## Calculated elastic constant C12, Poisson's ratio, formation energy and Debye temperature of crystals that contain titanium

The table below lists the elastic constant C12, Poisson's ratio, formation energy and Debye temperature of 10 crystals that contain titanium. I calculate all values with PET-OMat-S in UPET.

| crystal | structure | C12 (GPa) | Poisson's ratio | formation energy (eV/atom) | elastic Debye temperature (K) |
|---|---|---|---|---|---|
| Zr2TiMoN4 | P3m1 | 119.55 | 0.276 | -1.15 | 638 |
| TiVCrN3 | P3m1 | 166.90 | 0.275 | -1.08 | 751 |
| Ti2VC2N | I4mm | 177.09 | 0.227 | -1.04 | 895 |
| Ti4NiPt3Ge4 | R3m | 110.08 | 0.321 | -0.81 | 333 |
| TiAl2Rh | R-3m | 51.39 | 0.346 | -0.44 | 364 |
| Ti2Ru3W | P4/mmm | 137.77 | 0.302 | -0.42 | 425 |
| Ti2MnFe | P4/mmm | 105.27 | 0.313 | -0.37 | 475 |
| TiCoRu3Si10 | R3m | 134.26 | 0.354 | -0.32 | 415 |
| HfTi5Sn4 | P4/m | 80.64 | 0.275 | -0.26 | 332 |
| Ti2CrSiC4 | P3m1 | 132.56 | 0.329 | 0.00 | 598 |

TiAl2Rh has the lowest elastic constant C12, 51.39 GPa, and Ti2VC2N the highest, 177.09 GPa. On the whole, the Debye temperature rises with the elastic constant C12: where the elastic constant C12 is higher, the Debye temperature tends to be higher too. Compare Ti2Ru3W with Zr2TiMoN4. The elastic constant C12 is 137.77 GPa for Ti2Ru3W and 119.55 GPa for Zr2TiMoN4. The Debye temperature is 425 K and 638 K. So Ti2Ru3W has the higher elastic constant C12 and yet the lower Debye temperature.